Calculated band gap and electron affinity for films that contain oxygen

In the following table, 12 films that contain oxygen are compared by their band gap and electron affinity. These values come from calculations with revPBE in SIESTA.

```
crystal        crystal structure                    film  band gap (eV)  electron affinity (eV)
In2O3(0001)                 R-3c                   4.9 Å            1.3                   4.347
Ag6SeO2(111)                   –  8 Å, Se at the surface            0.9                   4.356
NaBiO2(001)                 C2/c                   9.6 Å            1.8                   2.439
HfO2(001)                 rutile                   4.8 Å            2.8                   1.672
Ta2O5(010)                  Pmmn                   6.6 Å            1.8                   3.406
YTaO4(100)                 I-4m2                   4.0 Å            4.3                   2.305
Nb2O5(100)                  C2/m                  19.4 Å            1.3                   4.267
TiO2(010)                   Pnma                   7.5 Å            3.2                   4.322
TiSnO4(010)                    –  10 Å, O at the surface            1.4                   5.625
Ag2O(111)                      –   8 Å, O at the surface            0.7                   4.555
Ag6SO2(111)                    –   8 Å, S at the surface            0.9                   4.457
HfGeO4(10-10)             P6_3mc                   5.2 Å            1.2                   4.198
```

Crystals with a larger electron affinity mostly have a smaller band gap, although this is a tendency and not a strict rule. An exception is TiSnO4(010): its electron affinity is larger than that of Ag6SeO2(111) (5.625 eV against 4.356 eV), yet its band gap is larger (1.4 eV against 0.9 eV). TiO2(010) and NaBiO2(001) also go against the tendency. Although TiO2(010) has a larger electron affinity than NaBiO2(001), at 4.322 eV versus 2.439 eV, the band gap of TiO2(010) is larger, with 3.2 eV against 1.8 eV for NaBiO2(001). Looking at the band gap, the two ends of the range are YTaO4(100) with 4.3 eV and Ag2O(111) with 0.7 eV. For the crystals that contain silver, 3 in total, the mean band gap is 0.8 eV. For the rest it is 2.1 eV. Nb2O5(100) and TiO2(010) have nearly the same electron affinity (4.267 eV and 4.322 eV), but their band gap is clearly different, 1.3 eV for Nb2O5(100) and 3.2 eV for TiO2(010).